### Results for crystals that contain caesium: bulk moduli

Below are calculated values for 9 crystals that contain caesium. The table gives the bulk moduli, computed with r2SCAN in the unnamed code. The formula alone gives the mean atomic mass. No calculation was needed for it.

| crystal | structure | bulk modulus (GPa) | mean atomic mass (u) |
|---|---|---|---|
| CsPbCl3 | cubic perovskite | 24.9 | 89 |
| CsSnI3 | P4/mbm | 16.9 | 126 |
| CsHgBr3 | cubic perovskite | 28.0 | 115 |
| CsSrF3 | cubic perovskite | 44.9 | 56 |
| CsCaF3 | cubic perovskite | 54.9 | 46 |
| CsGeBr3 | Pm-3m | 26.1 | 89 |
| CsPbI3 | cubic perovskite | 16.7 | 144 |
| CsHgCl3 | cubic perovskite | 33.9 | 88 |
| CsCdF3 | cubic perovskite | 65.2 | 60 |

As a tendency, the mean atomic mass is lower in crystals whose bulk modulus is higher. Compare CsHgBr3 with CsPbCl3. The bulk modulus is 28.0 GPa for CsHgBr3 and 24.9 GPa for CsPbCl3. The mean atomic mass is 115 u for CsHgBr3 and 89 u for CsPbCl3, so it is higher for the crystal with the higher bulk modulus. The highest bulk modulus belongs to CsCdF3, at 65.2 GPa. The lowest belongs to CsPbI3, at 16.7 GPa.